Table of minimum optical phonon frequency, volume per atom and formation energy for crystals of space group R-3m that contain selenium

Below are the minimum optical phonon frequency, volume per atom and formation energy of 7 crystals of space group R-3m that contain selenium. All values were calculated with MACE-MPA-0 in MACE 0.3.16.

```
crystal,min. optical phonon at Γ (cm⁻¹),volume per atom (Å³),formation energy (eV/atom)
Co3Ge2Se2,-94.0,15.05,-0.06
Mg2SeS,118.7,19.24,-1.32
Pb5Te4Se,24.5,34.33,-0.46
Pb7Se5S2,20.3,29.36,-0.57
BeAu4Se6,-98.1,26.76,-0.04
MgPbSe2,56.4,25.47,-0.87
ZnPb6Se7,-45.1,28.38,-0.53
```

Where the minimum optical phonon frequency was higher, the formation energy was usually lower. One exception was Pb5Te4Se: its minimum optical phonon frequency was higher than that of Pb7Se5S2 (24.5 cm⁻¹ against 20.3 cm⁻¹), yet its formation energy was higher (−0.46 eV/atom against −0.57 eV/atom). Mg2SeS had the highest minimum optical phonon frequency, 118.7 cm⁻¹, and BeAu4Se6 the lowest, −98.1 cm⁻¹. Negative entries in the table of phonon frequencies denoted imaginary frequencies. Where they appeared, the structure was not stable in the form computed.